Crystals of the Cu3Au type: calculated volume per atom and density

The table lists the volume per atom and density of 16 crystals of the Cu3Au type, as calculated with PET-OMat-S in UPET. Unlike the other columns, the mean atomic mass follows directly from the formula.

```
crystal,volume per atom (Å³),density (g/cm³),mean atomic mass (u)
Zn3Mo,14.456,8.4,73
PdRh3,14.335,12.0,104
LiAu3,16.701,14.9,149
Al3Pt,15.076,7.6,69
Ti3Au,16.863,8.4,85
NbW3,17.094,15.7,161
Co3Ge,11.356,9.1,62
ZrCd3,21.660,8.2,107
HfPd3,16.084,12.8,124
CaBi3,31.228,8.9,167
GdIr3,16.903,18.0,183
V3Zn,13.590,6.7,55
AgSb3,25.630,7.7,118
Pt3Pb,17.585,18.7,198
CoCu3,11.632,8.9,62
AgAs3,19.499,7.1,83
```

- A tendency is seen for the density to rise with the mean atomic mass: a higher mean atomic mass mostly goes with a higher density.
- One exception is given by AgSb3, whose mean atomic mass (118 u) is higher than that of Co3Ge (62 u) while its density (7.7 g/cm³) is lower than that of Co3Ge (9.1 g/cm³).
- The lower density of AgSb3 compared with Co3Ge is accounted for by its volume per atom of 25.630 Å³, against 11.356 Å³. As density is mean atomic mass over volume per atom, this difference in volume more than offsets the heavier atoms of AgSb3.
- ZrCd3 and CoCu3 also depart from the tendency. Although a higher mean atomic mass is obtained for ZrCd3 (107 u, compared with 62 u for CoCu3), its density of 8.2 g/cm³ is lower than the 8.9 g/cm³ found for CoCu3.
- The atoms of ZrCd3 take up more room than those of CoCu3, with a volume per atom of 21.660 Å³ against 11.632 Å³. This is why ZrCd3 is the less dense of the two even though its atoms are heavier, density being the mean atomic mass divided by the volume per atom.
- The highest density in the table is found for Pt3Pb (18.7 g/cm³), the lowest for V3Zn (6.7 g/cm³).